Point defects in crystals that contain cadmium: maximum atomic spin moment, distance to the site's neighbours and change in volume per atom

All values below are calculated results, not measurements: maximum atomic spin moment, distance to the site's neighbours and change in volume per atom of 8 point defects in crystals that contain cadmium, obtained with r2SCAN using VASP 6.6.1.

```
crystal     crystal structure                      defect  max. spin moment of an atom (μB)  mean distance to neighbours (Å)  change in volume (%)
CdTe              zinc blende  Sb-doped, cell of 32 atoms                               0.2                             3.05                   2.0
ZnCdO2                    R3m                     7.14% P                               0.3                             2.39                   3.6
Cr2CdS4                spinel                     12.5% P                               3.1                             2.43                   0.0
CdSb2O6                 P-31m  Mo-doped, cell of 27 atoms                               0.8                             1.97                  -0.2
MgCdTe2                  P3m1  Bi-doped, cell of 36 atoms                               0.3                             2.87                   0.4
CdSe              zinc blende  Cu-doped, cell of 32 atoms                               0.3                             2.43                  -2.2
MgZn2Cd3O6               P3m1                      25% Cu                               0.7                             1.98                  -0.4
ZnIn4CdO8               F-43m                     6.25% N                               0.5                             2.19                   0.3
```

- Of all entries, Cr2CdS4 with 12.5% P has the largest maximum atomic spin moment, at 3.1 μB. Sb-doped CdTe has the smallest, at 0.2 μB.
- There is an inverse tendency between distance to the site's neighbours and maximum atomic spin moment. Where the distance to the site's neighbours is larger, the maximum atomic spin moment is mostly smaller.
- Cr2CdS4 with 12.5% P and ZnIn4CdO8 with 6.25% N do not fit the tendency. The distance to the site's neighbours of Cr2CdS4 with 12.5% P is larger (2.43 Å against 2.19 Å), while its maximum atomic spin moment is larger (3.1 μB against 0.5 μB).